# Formation energy and mean nearest-neighbour distance of crystals of space group P-3m1

In the table, 16 crystals of space group P-3m1 are given with their formation energy and mean nearest-neighbour distance, which were obtained from PBE+D3(BJ) calculations in GPAW. Mean atomic masses are taken from the formulas and are not results of the calculations.

```
crystal     mean atomic mass (u)  formation energy (eV/atom)  mean nearest-neighbour distance (Å)
TiPt2Se6                     101                     −0.6006                                2.534
Zn2Ga2Te5                    101                     −0.1897                                2.794
HfSb2H2O6                     47                     −1.3932                                1.820
TaWSe4                       113                     −0.6740                                2.563
TiPb2Se2S4                    83                     −0.4565                                2.652
HfSnSe4                      102                     −0.8508                                2.695
HfTiS4                        59                     −1.5398                                2.481
ZrMo2O8                       37                     −2.3844                                1.783
TiSn2S6                       53                     −0.8152                                2.525
ZrSnS4                        56                     −1.1236                                2.566
PtSb2                        146                     −0.3232                                2.688
NbTeS                         84                     −0.8042                                2.565
Ga2SeS                        63                     −0.6393                                2.418
TaWS4                         82                     −1.0588                                2.437
LiTa2S4                       71                     −1.3610                                2.470
Hf3Nb2Te10                   133                     −0.6419                                2.833
```

Of all crystals in the table, ZrMo2O8 has the smallest mean nearest-neighbour distance (1.783 Å) and Hf3Nb2Te10 the largest (2.833 Å). When the crystals are compared by mean atomic mass, those with the higher values are mostly found to have a larger mean nearest-neighbour distance too. An exception is found for TaWS4 and ZrSnS4: the mean atomic mass of TaWS4 is higher (82 u against 56 u), yet its mean nearest-neighbour distance is smaller (2.437 Å against 2.566 Å).